Effective electron mass, refractive index and band gap of crystals of three elements

Unnamed-code calculations with r2SCAN give the effective electron mass, refractive index and band gap listed here for 10 crystals of three elements. Unlike the other columns, mean atomic mass needs no calculation beyond the formula.

```
crystal          structure  mean atomic mass (u)  electron mass (mₑ)  long-wavelength refractive index  band gap (eV)
BeCd2Se3                Cc                 78.46               0.149                             2.508          1.777
Ba3Ta2O8              R-3m                 69.38               0.440                             1.860          5.219
ZrHf3O8              P-42m                 62.89               0.938                             2.195          5.012
Cs3NbO8              I-42m                 51.64               2.056                             1.677          3.377
CsZnF3    cubic perovskite                 51.06               0.418                             1.625          4.615
YGa2N3               P-3m1                 45.06               0.338                             2.904          1.584
AgPN2                I-42d                 41.71               0.465                             2.349          2.362
Sc2InN3               Immm                 41.13               0.446                             2.897          1.547
SiGe5N8                I-4                 35.95               0.262                             2.264          2.788
Na2CO3                C2/m                 17.66               0.612                             1.508          4.837
```

Crystals with a larger band gap mostly have a lower refractive index. The trend fails for Ba3Ta2O8 against CsZnF3. Band gap: 5.219 eV and 4.615 eV. Refractive index: 1.860 and 1.625. So Ba3Ta2O8 has the larger band gap, yet its refractive index is higher. Of all crystals here, YGa2N3 has the highest refractive index and Na2CO3 the lowest.